## Computed density, shear modulus, minimum optical phonon frequency and Poisson's ratio in crystals of space group P3m1 that contain nitrogen

The table below lists the density, shear modulus, minimum optical phonon frequency and Poisson's ratio of 11 crystals of space group P3m1 that contain nitrogen, all calculated with MACE-MPA-0 in MACE.

| crystal | density (g/cm³) | shear modulus (GPa) | min. optical phonon at Γ (cm⁻¹) | Poisson's ratio |
|---|---|---|---|---|
| TiWN | 11.3 | 41.5 | 71.05 | 0.3999 |
| MgGePN | 3.5 | 42.5 | 143.54 | 0.3160 |
| ZrWN | 11.6 | 43.2 | 83.60 | 0.3977 |
| Al2In4PN5 | 5.4 | 46.6 | 44.30 | 0.3181 |
| HfWN | 15.4 | 57.4 | 77.95 | 0.3806 |
| Hf3Al2MoN2 | 9.9 | 79.2 | 52.07 | 0.2793 |
| ZrHfCN | 9.9 | 134.1 | 152.32 | 0.2654 |
| ZrNb2VN4 | 7.5 | 155.8 | 111.80 | 0.2735 |
| HfWMo2N4 | 12.0 | 159.8 | 80.25 | 0.2974 |
| ZrTaNb2N4 | 9.6 | 170.4 | 101.95 | 0.2773 |
| CrMoN2 | 7.9 | 171.3 | 114.59 | 0.2973 |

A higher shear modulus generally goes along with a lower Poisson's ratio in this set. Among the departures from this tendency is CrMoN2. Its shear modulus of 171.3 GPa exceeds the 134.1 GPa of ZrHfCN, whereas its Poisson's ratio (0.2973) is higher than the 0.2654 found for ZrHfCN. Averaged over the 3 crystals that contain molybdenum, the shear modulus is 136.8 GPa, while the remaining crystals average 86.4 GPa.